We calculated net spin moment per atom and density of states near the Fermi level for 11 crystals of three elements. The runs used PW91 in PySCF. Results are in the table. The crystal structures were relaxed beforehand with PBEsol. Unlike the other columns, mean atomic mass is not a calculated value. It is set by the formula.

\begin{tabular}{lrrrr}
\hline
crystal & structure & net moment per atom (μB) & mean atomic mass (u) & DOS within 0.2 eV of the Fermi level (states/eV per atom) \\
\hline
Mn2NCl & P-4m2 & 1.350 & 39.8 & 0.637 \\
SrRuO3 & cubic perovskite & 0.277 & 47.3 & 0.553 \\
KErH2 & P-3m1 & 0.750 & 52.1 & 0.643 \\
Fe2CoNi5 & P4/mmm & 1.321 & 58.0 & 0.545 \\
Mn3W3B4 & Amm2 & 0.526 & 76.0 & 0.486 \\
VGe2Sn & P-4m2 & 0.241 & 78.7 & 0.690 \\
LaCrGe3 & P6\_3/mmc & 0.268 & 81.8 & 0.339 \\
DyNiSb & half-Heusler & 1.691 & 114.3 & 2.430 \\
Gd2AuAs4 & P-4m2 & 2.012 & 115.9 & 0.443 \\
NbCrPb & P-62m & 0.713 & 117.4 & 0.776 \\
Gd2AuSb4 & P-4m2 & 2.031 & 142.6 & 0.441 \\
\hline
\end{tabular}

Knowing the density of states near the Fermi level of a crystal in this table does not help predict its mean atomic mass. DyNiSb has the highest density of states near the Fermi level in the table, at 2.430 states/eV per atom. LaCrGe3 has the lowest, at 0.339 states/eV per atom.